## Maximum atomic spin moment, lattice parameter a and formation energy of crystals with the cubic perovskite structure that contain hydrogen

The following 6 crystals with the cubic perovskite structure that contain hydrogen were calculated with PBEsol in VASP, and the table reports their maximum atomic spin moment, lattice parameter a and formation energy. The mean atomic mass requires no calculation beyond the chemical formula of each crystal.

| crystal | max. spin moment of an atom (μB) | mean atomic mass (u) | a (Å) | formation energy (eV/atom) |
|---|---|---|---|---|
| CaFeH3 | 1.10 | 19.79 | 3.4659 | -0.402 |
| KCrH3 | 3.62 | 18.82 | 3.8453 | 0.017 |
| NaMnH3 | 3.77 | 16.19 | 3.6932 | 0.051 |
| RbMnH3 | 4.09 | 28.69 | 3.9833 | 0.074 |
| CsMnH3 | 4.17 | 38.17 | 4.1112 | 0.122 |
| CsMoH3 | 2.55 | 46.38 | 4.1049 | 0.452 |

- The formation energies and lattice parameters a broadly follow each other: where the formation energy is higher, the lattice parameter a is mostly larger too.
- The trend does not hold for NaMnH3 and KCrH3. Although the formation energy of NaMnH3 is higher (0.051 eV/atom compared with 0.017 eV/atom), its lattice parameter a of 3.6932 Å is smaller than the 3.8453 Å of KCrH3.
- The lattice parameters a range from 3.4659 Å for CaFeH3 to 4.1112 Å for CsMnH3.